### Computed defect formation energy, maximum shift of a host atom and gap between filled and empty levels for point defects in crystals that contain selenium

Table 1 lists the defect formation energy, maximum shift of a host atom and gap between filled and empty levels of 6 point defects in crystals that contain selenium, calculated at the PBE level with VASP 6.6.1.

```
crystal     crystal structure                                                defect  defect formation energy (eV)  max. shift of a host atom (Å)  gap between filled and empty levels (eV)
PbSe                rock salt                   Se-on-Pb antisite, cell of 32 atoms                           3.6                          0.049                                     0.000
MgPb3Se4                 R-3m                          Mg vacancy, cell of 31 atoms                           3.2                          0.157                                     0.000
CdHg2Te2Se               P3m1                          Cd vacancy, cell of 23 atoms                           2.4                          0.273                                     0.000
Mg3TeSeS                 P3m1  Mg vacancy (next to 1 Se and 3 Te), cell of 53 atoms                           3.2                          0.363                                     0.000
Zn5CdSe2S4               P3m1      Cd-on-S antisite (site 4 of 4), cell of 36 atoms                           4.4                          0.430                                     0.000
Sn2SeS3                  Imm2             S vacancy (site 2 of 3), cell of 23 atoms                           1.2                          0.457                                     0.388
```

Across the table, gap between filled and empty levels and defect formation energy broadly move in opposite directions. At 4.4 eV, the defect formation energy of the Cd-on-S antisite in Zn5CdSe2S4 is the highest in the table. That of the S vacancy in Sn2SeS3, 1.2 eV, is the lowest. Only neutral defects are treated, and their energies correspond to atoms exchanged with the pure elements.